## Elastic constant C33, Young's modulus and mean nearest-neighbour distance in a set of crystals that contain lanthanum

Below are the elastic constant C33, Young's modulus and mean nearest-neighbour distance of 15 crystals that contain lanthanum. We calculated them with MACE-MPA-0, using MACE 0.3.16.

| crystal | structure | C33 (GPa) | Young's modulus (GPa) | mean nearest-neighbour distance (Å) |
|---|---|---|---|---|
| LaNbC2 | P4/mmm | 364.3 | 232 | 2.46 |
| La2ScTiO6 | P4/mmm | 326.5 | 224 | 2.15 |
| NaLaTi2O6 | P4/mmm | 319.3 | 245 | 2.10 |
| La2MgGeO6 | P4/mmm | 314.0 | 239 | 2.06 |
| La2AlRuO6 | R-3 | 234.0 | 146 | 2.03 |
| LaScMn2O6 | P-3m1 | 221.4 | 151 | 2.02 |
| La2Ti2SO5 | P4/mmm | 172.6 | 104 | 2.19 |
| LaZnRu2 | P6_3/mmc | 164.9 | 40 | 2.76 |
| Ba2LaNbCu2O8 | P4/mmm | 136.3 | 152 | 2.17 |
| La6LuYO12 | R-3 | 132.7 | 116 | 2.31 |
| La2PO2 | I4/mmm | 109.9 | 51 | 2.56 |
| La3PrCl4O4 | I4mm | 82.9 | 79 | 2.63 |
| La2Cu2Ag | P4/mbm | 76.2 | 51 | 2.84 |
| LaCeBr6 | P-6 | 52.9 | 35 | 3.07 |
| Cs2NaLaCl6 | P4/mmm | 50.0 | 22 | 3.01 |

LaNbC2 has the highest elastic constant C33 in the table, at 364.3 GPa. Cs2NaLaCl6 has the lowest elastic constant C33, at 50.0 GPa. Compare the elastic constant C33 with the Young's modulus. In most cases the crystal whose elastic constant C33 is higher also has the higher Young's modulus.

Compare LaZnRu2 and La3PrCl4O4. LaZnRu2 has the higher elastic constant C33, 164.9 GPa against 82.9 GPa. But its Young's modulus, 40 GPa, is lower than the 79 GPa of La3PrCl4O4. 3 crystals in the table contain titanium. Their mean elastic constant C33 is 272.8 GPa. The rest average 161.6 GPa.

A calculation cannot show that a crystal can be made. Some of those listed exist only on paper.